## Minimum optical phonon frequency, elastic constant C12 and elastic constant C13 for crystals of space group P6_3/mmc

The table below lists the minimum optical phonon frequency, elastic constant C12 and elastic constant C13 of 7 crystals of space group P6_3/mmc, calculated with MACE-MPA-0+D3(BJ) in MACE.

```
crystal  min. optical phonon at Γ (cm⁻¹)  C12 (GPa)  C13 (GPa)
Cs3AgO                              23.0       6.73       4.00
InTe                                16.6      20.17      10.63
InSe                                16.3      26.20      11.87
InS                                 27.0      30.26      10.69
KLiS2                               26.8     122.44      14.73
ScAlO3                             134.2     148.85     141.48
KLiO2                              -29.1     150.10      14.88
```

There is a tendency for the elastic constant C13 to be higher where the elastic constant C12 is higher. One case against the tendency: InS, with a higher elastic constant C12 than InSe (30.26 GPa against 26.20 GPa), has an elastic constant C13 of 10.69 GPa, which is lower than the 11.87 GPa of InSe.

Negative entries in this table stand for imaginary frequencies. A structure with such a mode is not stable in the form shown.